Calculated density of states near the Fermi level and maximum shift of a host atom of point defects in crystals that contain tellurium

This table holds 11 point defects in crystals that contain tellurium. Its columns give the density of states near the Fermi level and maximum shift of a host atom. All values came from LDA calculations in CP2K.

\begin{tabular}{lrrrr}
\hline
crystal & crystal structure & defect & DOS within 0.4 eV of the Fermi level (states/eV per atom) & max. shift of a host atom (Å) \\
\hline
BiSb3Te6 & Cm & Sb interstitial, cell of 31 atoms & 0.27 & 0.8 \\
ZrMoTe2Se2 & Pm & Mo vacancy, cell of 23 atoms & 0.59 & 0.4 \\
ZrTe2 & CdI2 type & Te interstitial, cell of 28 atoms & 0.45 & 0.4 \\
GaGe3BiTe6 & R3m & Te vacancy (site 2 of 6), cell of 32 atoms & 0.34 & 0.3 \\
SnTe2 & Fd-3m & Sn-on-Te antisite, cell of 24 atoms & 0.49 & 0.3 \\
TiSnTe2S2 & P3m1 & Ti vacancy, cell of 23 atoms & 0.43 & 0.3 \\
Sn2Te2SeS & P3m1 & Sn-on-Te antisite (site 2 of 2), cell of 24 atoms & 0.42 & 0.2 \\
SnTeS & P3m1 & Te-on-S antisite (site 1 of 2), cell of 24 atoms & 0.36 & 0.1 \\
CdPbTe2 & R-3m & Pb-on-Te antisite, cell of 28 atoms & 0.29 & 0.1 \\
TiMoTe4 & P-6m2 & F interstitial, +1.5\% biaxial strain in the (0001) plane, cell of 25 atoms & 0.39 & 0.1 \\
TiMoTe2Se2 & P-6m2 & Mo vacancy, cell of 23 atoms & 0.85 & 0.0 \\
\hline
\end{tabular}

We looked for a link between density of states near the Fermi level and maximum shift of a host atom. The table showed none that was clear. The highest density of states near the Fermi level belonged to the Mo vacancy in TiMoTe2Se2. It came to 0.85 states/eV per atom. The lowest belonged to the Sb interstitial in BiSb3Te6, at 0.27 states/eV per atom.